### Calculated elastic constant C33, elastic constant C13, elastic constant C44 and mean nearest-neighbour distance of crystals that contain hafnium

This table contains 13 crystals that contain hafnium. For each, the elastic constant C33, elastic constant C13, elastic constant C44 and mean nearest-neighbour distance were calculated with SevenNet-l3i5 in SevenNet 0.13.0.

| crystal | structure | C33 (GPa) | C13 (GPa) | C44 (GPa) | mean nearest-neighbour distance (Å) |
|---|---|---|---|---|---|
| Hf2SiSnO8 | I-4m2 | 422 | 130.17 | 46.74 | 1.856 |
| MgHf2ZnO6 | R3 | 193 | 77.81 | 35.20 | 2.049 |
| HfTi4V2N7 | R3m | 446 | 249.53 | 128.57 | 2.107 |
| Ba2HfMnO6 | P4/mmm | 258 | 81.96 | 90.59 | 2.187 |
| Hf4VCN4 | R3m | 366 | 179.50 | 120.71 | 2.215 |
| Hf8C5 | R-3m | 273 | 105.05 | 79.83 | 2.273 |
| Zr2HfCN2 | I4mm | 458 | 144.51 | 118.80 | 2.279 |
| ZrHfN2 | P4/mmm | 489 | 137.15 | 93.74 | 2.286 |
| Hf4TiC5 | R-3m | 438 | 135.27 | 187.07 | 2.286 |
| Ba3Zr2HfO9 | P-3m1 | 261 | 96.89 | 99.09 | 2.288 |
| Zr2HfCN2 | I4/mmm | 425 | 132.97 | 119.66 | 2.294 |
| Hf3Nb3Al2C4 | P3m1 | 258 | 116.35 | 78.72 | 2.342 |
| Zr3Hf3AlPb | R-3 | 119 | 91.32 | 38.95 | 2.848 |

No consistent trend connects the elastic constant C33 with the mean nearest-neighbour distance here. The mean nearest-neighbour distance is largest for Zr3Hf3AlPb, at 2.848 Å, and smallest for Hf2SiSnO8, at 1.856 Å.